### The volume per atom and lattice parameter c of crystals of space group P6_3/mcm that contain germanium as calculated

For 8 crystals of space group P6_3/mcm that contain germanium, the following table gives the volume per atom and lattice parameter c. These values come from calculations with PET-OMat-S, carried out in UPET 0.3.1. Unlike the other columns, the mean atomic mass is not computed from the calculations. It is fixed by the formula alone.

| crystal | volume per atom (Å³) | mean atomic mass (u) | c (Å) |
|---|---|---|---|
| Y5Ge3 | 25.2 | 82.80 | 6.4191 |
| Sc5Ge3 | 20.3 | 55.33 | 5.9030 |
| Hf5Ge3 | 19.2 | 138.79 | 5.5677 |
| W5Ge3 | 15.6 | 142.14 | 5.1975 |
| Mo5Ge3 | 15.4 | 87.20 | 5.1606 |
| Ti2Nb3Ge3 | 16.4 | 74.04 | 5.1595 |
| Ti2V3Ge3 | 15.0 | 58.31 | 5.0577 |
| Mn5Ge3 | 13.7 | 61.57 | 4.9821 |

A general trend links the two properties, in that a larger lattice parameter c usually comes with a larger volume per atom. Compare W5Ge3 with Ti2Nb3Ge3: W5Ge3 has the larger lattice parameter c, 5.1975 Å against 5.1595 Å, while its volume per atom of 15.6 Å³ is smaller than the 16.4 Å³ of Ti2Nb3Ge3.